A table of ionisation energy and minimum direct gap for films with (001) faces that contain oxygen

For this exercise we took 8 films with (001) faces that contain oxygen and calculated their ionisation energy and minimum direct gap with LDA, using SIESTA. The results are in the table. Before these calculations, the crystal structures had been relaxed with r2SCAN.

| crystal | crystal structure | film | ionisation energy (eV) | minimum direct gap (eV) |
|---|---|---|---|---|
| KTcO4(001) | I4_1/a | 9.4 Å | 7.71 | 3.41 |
| In2O3(001) | C2/m | 13.2 Å | 6.75 | 0.69 |
| LiNbO3(001) | C2/c | 19.6 Å | 6.21 | 2.63 |
| YNbO4(001) | P2/c | 10.5 Å | 7.26 | 3.47 |
| TiO2(001) | rutile | 7.4 Å | 5.70 | 1.53 |
| Al4GeO8(001) | C2/m | 22.7 Å | 6.92 | 2.05 |
| MgHf2O5(001) | Cmcm | 15.5 Å | 5.61 | 4.08 |
| Ge2SnO6(001) | C2/c | 7.9 Å | 7.27 | 0.99 |

In this set of crystals, the minimum direct gap told us little about the ionisation energy. We saw no clear pattern between them. The highest ionisation energy in the table belonged to KTcO4(001), with 7.71 eV, and the lowest to MgHf2O5(001), with 5.61 eV.